# Work function and density of states near the Fermi level, calculated for films with (100) faces

For 10 films with (100) faces, work function and density of states near the Fermi level were calculated with PBEsol in VASP, and the table gives the results.

```
crystal,crystal structure,film,work function (eV),DOS within 0.2 eV of the Fermi level (states/eV per atom)
In2BAsP2(100),I-4m2,5.7 Å,4.83,0.168
Al6Cu(100),C2/m,11.2 Å,4.21,0.399
CoNiSi4(100),–,"8 Å, Co at the surface",5.03,0.408
AlCuAg2(100),I-4m2,7.7 Å,4.40,0.410
NiGe(100),Pnma,10.7 Å,4.72,0.443
Ta3W3Se2O10(100),–,"10 Å, Se at the surface",4.37,0.452
Nb3Pt2W3Si6Ge4(100),–,"12 Å, Pt at the surface",4.86,0.492
TiNbSi2Ge2(100),C2,4.3 Å,4.41,0.515
CuAu2Pt3(100),C2/m,12.7 Å,5.38,0.631
MoAs2(100),C2/m,4.0 Å,4.54,0.662
```

Density of states near the Fermi level and work function show no clear relation in this table. CuAu2Pt3(100) has the largest work function in the table, 5.38 eV. The smallest belongs to Al6Cu(100), with 4.21 eV.